For this report I calculated the Fermi velocity and volume per atom of 9 crystals of space group R-3m with PBEsol, using GPAW 26.7.0, and the results are collected in the table.

<table>
<tr><th>crystal</th><th>mean Fermi velocity (×10⁵ m/s)</th><th>volume per atom (Å³)</th></tr>
<tr><td>PbBi</td><td>13.38</td><td>32.717</td></tr>
<tr><td>HgPbTe2</td><td>6.97</td><td>29.933</td></tr>
<tr><td>CdSnAs2</td><td>7.98</td><td>22.195</td></tr>
<tr><td>MgZrAs2</td><td>6.26</td><td>20.287</td></tr>
<tr><td>ZrAg</td><td>3.77</td><td>19.117</td></tr>
<tr><td>CdPt</td><td>7.10</td><td>16.708</td></tr>
<tr><td>InNi</td><td>5.98</td><td>15.671</td></tr>
<tr><td>AlRe3</td><td>4.67</td><td>14.409</td></tr>
<tr><td>MnCo3</td><td>2.64</td><td>11.007</td></tr>
</table>

As far as I can see, the Fermi velocity tends to be higher where the volume per atom is larger, with some exceptions. An example that breaks the pattern is MgZrAs2 compared with CdPt. Its volume per atom (20.287 Å³) is larger than that of CdPt (16.708 Å³), and still its Fermi velocity (6.26 ×10⁵ m/s) is lower than the 7.10 ×10⁵ m/s of CdPt. At the top of the range for volume per atom is PbBi with 32.717 Å³, and at the bottom is MnCo3 with 11.007 Å³.